# Crystals with the cubic Laves structure: electron mean free path at 300 K, density of states near the Fermi level, lattice parameter a and density

For 12 crystals with the cubic Laves structure I computed the electron mean free path at 300 K, density of states near the Fermi level, lattice parameter a and density with r2SCAN in the unnamed plane-wave code, and the results are collected in the table below.

```
crystal  electron mean free path at 300 K (nm)  DOS within 0.2 eV of the Fermi level (states/eV per atom)  a (Å)  density (g/cm³)
LuAl2                                        8                                                        0.5   7.70              6.7
CaPt2                                        5                                                        0.7   7.65             12.8
LaRh2                                        7                                                        0.5   7.65             10.2
HfMo2                                       11                                                        0.5   7.55             11.4
YIr2                                         4                                                        0.6   7.54             14.7
YRh2                                         7                                                        0.5   7.50              9.3
LiPt2                                        9                                                        0.4   7.38             13.1
LaNi2                                        5                                                        0.6   7.31              8.7
CaNi2                                        6                                                        0.9   7.12              5.8
V2W                                          9                                                        0.5   6.96             11.2
Cu2Au                                       14                                                        0.3   6.86             13.3
Cu2Pt                                       21                                                        0.3   6.71             14.2
```

The electron mean free path at 300 K spans from 4 nm for YIr2 up to 21 nm for Cu2Pt. On the whole, a longer electron mean free path at 300 K goes along with a lower density of states near the Fermi level in this set. This does not hold for CaNi2 and YIr2: the electron mean free path at 300 K of CaNi2 is longer (6 nm compared with 4 nm), but its density of states near the Fermi level is higher, 0.9 states/eV per atom against 0.6 states/eV per atom.